The table below lists the density of states near the Fermi level, surface energy, work function and mean nearest-neighbour distance of 6 films that contain tungsten, calculated with PBE in the unnamed code.

```
crystal          crystal structure    film  DOS within 0.2 eV of the Fermi level (states/eV per atom)  surface energy (J/m²)  work function (eV)  mean nearest-neighbour distance (Å)
Nb2WCN2(11-20)                P3m1   7.4 Å                                                      0.564                   3.02               4.201                                2.126
TiWCN(11-20)                  P3m1   7.3 Å                                                      0.558                   2.97               4.255                                2.074
TaW2MoN4(11-20)               P3m1   5.7 Å                                                      0.775                   2.32               4.278                                2.078
WB(110)                   I4_1/amd   6.7 Å                                                      0.482                   2.30               4.612                                2.017
WSi3C4(11-20)                 P3m1   7.8 Å                                                      0.266                   2.29               4.788                                1.860
HfWO4(010)                    Cmmm  14.0 Å                                                      0.688                   0.73               3.467                                2.011
```

In general, a higher surface energy goes with a larger mean nearest-neighbour distance in this table, though not in every case. One case against the tendency: TiWCN(11-20), with a higher surface energy than TaW2MoN4(11-20) (2.97 J/m² against 2.32 J/m²), has a mean nearest-neighbour distance of 2.074 Å, which is smaller than the 2.078 Å of TaW2MoN4(11-20). At 2.126 Å, the mean nearest-neighbour distance of Nb2WCN2(11-20) is the largest in the table, while WSi3C4(11-20) has the smallest, 1.860 Å.